Crystals of two elements: calculated refractive index at 589 nm with excitons and exciton binding energy

For 11 crystals of two elements, the refractive index at 589 nm with excitons and exciton binding energy were calculated in VASP at the G0W0+BSE level and are listed below. Relaxation of the crystal structures had been carried out with HSE06 beforehand. The column for mean atomic mass follows from each formula and is not an output of the calculations.

```
crystal,structure,"refractive index at 589 nm, with excitons",mean atomic mass (u),binding energy of the lowest direct exciton (eV)
GeS2,P4_12_12,2.5,45.6,0.463
Ta2O5,C2/c,2.4,63.1,0.488
ZrO2,rutile,2.2,41.1,0.495
TiO2,Pnma,2.5,26.6,0.541
Y2O3,P-3m1,2.0,45.2,0.680
Ta2O5,C2/m,2.0,63.1,0.756
TiO2,P6_3/mmc,1.8,26.6,1.073
GeO2,P4_12_12,1.6,34.9,1.109
GeO2,I-42d,1.7,34.9,1.212
SiO2,I-42d,1.5,20.0,1.393
SiO2,P6_3/mmc,1.5,20.0,1.510
```

Where refractive index at 589 nm with excitons is higher, exciton binding energy is usually smaller. One exception: TiO2 (Pnma) has the higher refractive index at 589 nm with excitons (2.5 against 2.4 for Ta2O5 (C2/c)), yet its exciton binding energy (0.541 eV) is larger than that of Ta2O5 (C2/c) (0.488 eV).